The table summarizes the band gap, mean nearest-neighbour distance, density and elastic constant C44 computed for 12 crystals that contain sulfur, using the PBEsol method as implemented in VASP.

```
crystal  structure  band gap (eV)  mean nearest-neighbour distance (Å)  density (g/cm³)  C44 (GPa)
BaTe2S     P-42_1m            0.0                                 2.73              5.6      20.39
Hg4Se3S      P-4m2            0.0                                 2.62              7.9      21.89
Hg5SeS4      I-4m2            0.0                                 2.56              7.7      22.99
MnS      rock salt            0.0                                 2.48              4.8      34.99
MgPbSeS      P-6m2            0.7                                 2.80              6.2      27.15
WS3         P4/ncc            0.9                                 2.20              4.8       4.60
ZnCd3S4      P-4m2            1.2                                 2.46              4.7      28.71
BaHfS3        P3m1            1.4                                 2.64              5.6      38.09
BaCuSF      P4/nmm            1.5                                 2.49              5.7      39.83
Ba2MgS3      P-3m1            1.9                                 2.93              4.1      34.47
RbKS        P4/nmm            2.2                                 3.14              2.7       6.63
MgZn3S4       P3m1            2.3                                 2.33              3.6      21.58
```

No clear relation between elastic constant C44 and density is apparent in this set. The 4 crystals that contain barium show a mean elastic constant C44 of 33.20 GPa, compared with 21.07 GPa for the remaining ones.